This section reports calculated values of the volume per atom and density for 13 crystals of space group P2. All calculations were carried out in GPAW at the PBEsol level.

| crystal | volume per atom (Å³) | density (g/cm³) |
|---|---|---|
| Zr2TiVSi8 | 14.7 | 4.75 |
| GaInSbAs | 28.3 | 5.58 |
| ZrMoSi4 | 14.7 | 5.65 |
| Zr2TiTaSi8 | 15.1 | 5.81 |
| ZrTiWSi6 | 14.4 | 6.29 |
| TaNbAl4 | 16.3 | 6.48 |
| GeSn | 22.6 | 7.04 |
| LaScTa2O8 | 12.6 | 7.37 |
| HfTaVSi6 | 14.3 | 7.47 |
| HfTaMoSi6 | 14.5 | 7.96 |
| Hf2Ti2CN | 14.3 | 9.29 |
| TaNbGe4 | 15.8 | 9.86 |
| HfTa2Si2Ge4 | 15.8 | 10.38 |

Among the entries, HfTa2Si2Ge4 has the highest density, at 10.38 g/cm³, and Zr2TiVSi8 has the lowest density, at 4.75 g/cm³. Comparing the columns for density and volume per atom reveals no consistent trend. For reference, density equals mean atomic mass over volume per atom. When mass is expressed in u and volume in Å³, the factor 1.6605 converts the quotient to g/cm³. A similar density does not imply a similar volume per atom. For GaInSbAs and ZrMoSi4, the density is 5.58 g/cm³ and 5.65 g/cm³, respectively, while the volume per atom is 28.3 Å³ and 14.7 Å³. The 3 crystals that contain germanium have a mean density of 9.09 g/cm³, compared with 6.67 g/cm³ for the remaining ones.

Calculations of this kind do not show whether all of these crystals can be made. Some of them exist only on paper.